This table collects calculated values of Poisson's ratio, elastic constant C11 and bulk modulus for 11 crystals of space group P-6m2. The calculations used PBEsol as implemented in the unnamed code.

| crystal | Poisson's ratio | C11 (GPa) | bulk modulus (GPa) |
|---|---|---|---|
| TaNb5N6 | 0.2401 | 634.85 | 345.72 |
| NbMo3N4 | 0.2365 | 629.51 | 369.00 |
| Nb2VCN2 | 0.2448 | 554.17 | 317.45 |
| TaNbRuC | 0.3363 | 423.75 | 268.31 |
| HfTaAlC | 0.2219 | 336.63 | 176.10 |
| Cr3Ge2 | 0.3355 | 304.23 | 194.88 |
| Ta2AsP | 0.2414 | 288.33 | 201.14 |
| Lu2GaInO6 | 0.3275 | 254.82 | 170.32 |
| LuGaIn2O6 | 0.3462 | 245.88 | 163.75 |
| LaScIn2O6 | 0.4180 | 187.77 | 132.04 |
| LaLuO3 | 0.3409 | 144.67 | 110.28 |

Of all crystals in the table, NbMo3N4 has the highest bulk modulus, at 369.00 GPa. The lowest bulk modulus belongs to LaLuO3, at 110.28 GPa. Where the bulk modulus is higher, the elastic constant C11 is usually higher too.

One exception is Ta2AsP. Its bulk modulus of 201.14 GPa exceeds the 176.10 GPa of HfTaAlC, but its elastic constant C11 (288.33 GPa) is lower than that of HfTaAlC (336.63 GPa). For the 3 crystals that contain nitrogen, the mean bulk modulus is 344.06 GPa. It is 177.10 GPa for all other crystals. Such calculations cannot establish that all of these crystals can be made. Some of them have only been described on paper.